Table of Debye temperature, formation energy, minimum optical phonon frequency and Poisson's ratio for crystals of four elements

Using SevenNet with SevenNet-0, we calculated the Debye temperature, formation energy, minimum optical phonon frequency and Poisson's ratio of 9 crystals of four elements. Here are the numbers.

```
crystal               elastic Debye temperature (K)  formation energy (eV/atom)  min. optical phonon at Γ (cm⁻¹)  Poisson's ratio
TiAlCoIr (P4mm)                              319.54                      -0.771                            122.0             0.39
MgZnGa4O8 (F-43m)                            517.14                      -1.988                            115.7             0.32
Hf2SiGeO8 (I-4m2)                            524.95                      -2.920                            109.7             0.31
Zn4SiSnO8 (I-4)                              359.57                      -1.723                             78.6             0.37
Hf2SiGeO8 (C2/m)                             583.84                      -2.759                             76.2             0.29
HfZnCu2S4 (I-42m)                            232.03                      -0.774                             56.2             0.38
Sr3ZrOsO7 (I4mm)                             406.91                      -2.516                             36.8             0.31
ScGaCu2O4 (Imm2)                             413.72                      -1.867                             35.1             0.36
Ti2Ta2NbRu5 (P4/mmm)                         230.78                      -0.511                             33.6             0.43
```

Of all the crystals listed, Hf2SiGeO8 (C2/m) has the highest Debye temperature at 583.84 K, while Ti2Ta2NbRu5 has the lowest at 230.78 K. As a rule of thumb for this table, the higher the Debye temperature, the lower the formation energy, although the trend is not strict. For TiAlCoIr against HfZnCu2S4 it works the other way: the higher Debye temperature belongs to TiAlCoIr (319.54 K against 232.03 K), but the formation energy of TiAlCoIr is higher (-0.771 eV/atom against -0.774 eV/atom).